This table summarises the maximum shift of a host atom, outward shift of the neighbours and defect formation energy of 9 point defects in crystals that contain oxygen. Each value comes from a PET-OMat-S calculation run in UPET 0.3.1.

| crystal | crystal structure | defect | max. shift of a host atom (Å) | mean outward shift of neighbours (Å) | defect formation energy (eV) |
|---|---|---|---|---|---|
| Zr4O | R-3 | O vacancy (site 1 of 2), cell of 29 atoms | 0.04 | 0.014 | 0.11 |
| ScGaIn2O6 | R3 | Ga-on-In antisite (site 2 of 2), cell of 40 atoms | 0.16 | -0.115 | -0.26 |
| NaSbO3 | Fd-3m | Na vacancy, cell of 39 atoms | 0.17 | 0.068 | 3.71 |
| ZnO | I4/mmm | Zn vacancy, −0.8% biaxial strain in the (001) plane, cell of 31 atoms | 0.19 | 0.147 | 3.35 |
| Sr3LiSbO6 | R-3c | Li-on-Sr antisite, cell of 44 atoms | 0.21 | 0.065 | 3.31 |
| ScAlIn2O6 | R3 | In-on-Al antisite, cell of 40 atoms | 0.22 | 0.181 | 3.88 |
| ZnCdO2 | P3m1 | Cd vacancy (site 1 of 3), cell of 35 atoms | 0.24 | 0.095 | 4.62 |
| CuAgPO4 | P2_1/c | Ag vacancy, cell of 27 atoms | 0.27 | 0.031 | 0.68 |
| MgZn2CdO4 | Cm | Zn vacancy (site 1 of 2), cell of 31 atoms | 0.31 | 0.204 | 5.65 |

The maximum shift of a host atom and the defect formation energy broadly move together: crystals with a larger maximum shift of a host atom mostly show a higher defect formation energy. The tendency does not hold for the Ag vacancy in CuAgPO4 and the Na vacancy in NaSbO3. The maximum shift of a host atom is 0.27 Å for the Ag vacancy in CuAgPO4 and 0.17 Å for the Na vacancy in NaSbO3, while the defect formation energy is 0.68 eV and 3.71 eV respectively, so the defect formation energy of the Ag vacancy in CuAgPO4 is lower.

Only neutral defects are considered, and atoms added or removed are exchanged with the pure elements.